Calculated electron affinity, band gap and ionisation energy of single layers

The following table gives electron affinity, band gap and ionisation energy for 12 single layers. Each value is a calculated one. The method is PBE0@PBE, and the program is GPAW 26.7.0. A separate relaxation with r2SCAN gave the crystal structures used here.

```
crystal,electron affinity (eV),band gap (eV),ionisation energy (eV)
WTe2,3.2,2.040,5.210
Al3GaTe4,2.9,2.669,5.591
AlGaTe2,3.0,2.639,5.666
HfSnO3,1.1,5.445,6.569
AlSe,3.3,3.356,6.628
HfGeO3,2.1,4.777,6.861
In2SeS,3.9,3.055,6.937
Sn3Se4S2,4.7,2.319,7.019
InS,3.9,3.255,7.194
ZrHf3S8,4.4,2.885,7.319
PbBr2,3.6,4.326,7.972
ZnMoTeO6,3.9,5.188,9.075
```

The lowest ionisation energy belongs to WTe2 (5.210 eV). The highest belongs to ZnMoTeO6 (9.075 eV). The electron affinity tends to follow the ionisation energy. When the ionisation energy is higher, the electron affinity is mostly larger. HfSnO3 and WTe2 break the pattern. The ionisation energy is 6.569 eV for HfSnO3 and 5.210 eV for WTe2. The electron affinity is 1.1 eV for HfSnO3 and 3.2 eV for WTe2, so that of HfSnO3 is smaller. PbBr2 likewise goes against the tendency when set beside Sn3Se4S2. Its ionisation energy of 7.972 eV exceeds the 7.019 eV of Sn3Se4S2. However, the electron affinity of PbBr2 is smaller: 3.6 eV, against 4.7 eV for Sn3Se4S2. The 3 crystals that contain aluminium have a mean ionisation energy of 5.962 eV. The others have a mean of 7.128 eV.